Band gap, effective hole mass, effective electron mass and mean nearest-neighbour distance in crystals that contain lithium

The table lists the calculated band gap, effective hole mass, effective electron mass and mean nearest-neighbour distance of 10 crystals that contain lithium, obtained with PBE in ABINIT 10.8.3.

```
crystal	band gap (eV)	hole mass (mₑ)	electron mass (mₑ)	mean nearest-neighbour distance (Å)
NaLi5Sb2 (P3m1)	0.67	0.41	0.3	2.782
Li3Sb (P6_3/mmc)	0.50	0.43	0.3	2.704
Li3As (P6_3/mmc)	0.65	0.48	0.3	2.549
LiPSe2 (Cc)	0.86	0.57	0.4	2.400
Li3P (P6_3/mmc)	0.71	0.65	0.3	2.477
LiHS (Pmc2_1)	3.49	0.98	0.5	1.735
Li3N (P6_3/mmc)	1.25	1.10	0.3	2.058
Li4Br3Cl (Pm-3m)	5.18	1.18	0.4	2.715
LiPN2 (I-42d)	3.83	1.27	0.5	1.765
Li2O (antifluorite)	4.99	1.37	0.5	2.006
```

LiHS has the smallest mean nearest-neighbour distance (1.735 Å), and NaLi5Sb2 the largest (2.782 Å). Crystals with a larger effective electron mass generally have a smaller mean nearest-neighbour distance. The tendency does not hold for Li4Br3Cl and Li3N: the effective electron mass of Li4Br3Cl is larger (0.4 mₑ against 0.3 mₑ), while its mean nearest-neighbour distance is larger (2.715 Å against 2.058 Å).